### Minimum direct gaps for a set of crystals that contain germanium

Below you will find 13 crystals that contain germanium, together with their minimum direct gaps. These numbers were calculated using VASP and B3LYP. These calculations start from crystal structures that had been relaxed with another method, namely r2SCAN. The mean atomic mass is included for comparison. It follows from the formula rather than from the calculations.

```json
[
  {"crystal": "ZnAu2GeTe2Se2", "structure": "P1", "minimum direct gap (eV)": 2.3, "mean atomic mass (u)": 118.14},
  {"crystal": "Ge3SnSe4", "structure": "C2/m", "minimum direct gap (eV)": 0.2, "mean atomic mass (u)": 81.56},
  {"crystal": "Cd2SiGeAs4", "structure": "I-4", "minimum direct gap (eV)": 1.1, "mean atomic mass (u)": 78.15},
  {"crystal": "Zr3Ge3N8", "structure": "C2", "minimum direct gap (eV)": 3.1, "mean atomic mass (u)": 43.12},
  {"crystal": "GeSnO4", "structure": "P2/c", "minimum direct gap (eV)": 3.8, "mean atomic mass (u)": 42.56},
  {"crystal": "LaTiAlGeO6", "structure": "F-43m", "minimum direct gap (eV)": 4.4, "mean atomic mass (u)": 38.24},
  {"crystal": "ScTaSiGeO8", "structure": "I-4m2", "minimum direct gap (eV)": 6.1, "mean atomic mass (u)": 37.88},
  {"crystal": "SiGe5N8", "structure": "Pm", "minimum direct gap (eV)": 4.5, "mean atomic mass (u)": 35.95},
  {"crystal": "Si5Ge", "structure": "P3m1", "minimum direct gap (eV)": 2.1, "mean atomic mass (u)": 35.51},
  {"crystal": "YGe3H3O6", "structure": "R3m", "minimum direct gap (eV)": 3.8, "mean atomic mass (u)": 31.22},
  {"crystal": "ScGe3H3O6", "structure": "R3m", "minimum direct gap (eV)": 3.8, "mean atomic mass (u)": 27.84},
  {"crystal": "SiGeO4", "structure": "P2_1", "minimum direct gap (eV)": 6.7, "mean atomic mass (u)": 27.45},
  {"crystal": "Si2GeO6", "structure": "C2", "minimum direct gap (eV)": 7.2, "mean atomic mass (u)": 24.98}
]
```

The minimum direct gap ranges from 0.2 eV for Ge3SnSe4 up to 7.2 eV for Si2GeO6. In most cases, a crystal whose minimum direct gap is larger has a lower mean atomic mass. Compared with Si5Ge, GeSnO4 has the larger minimum direct gap (3.8 eV against 2.1 eV), yet its mean atomic mass of 42.56 u is higher than the 35.51 u of Si5Ge. Among the crystals in the table, 7 contain oxygen. Their mean minimum direct gap is 5.1 eV, whereas the mean for the others is 2.2 eV.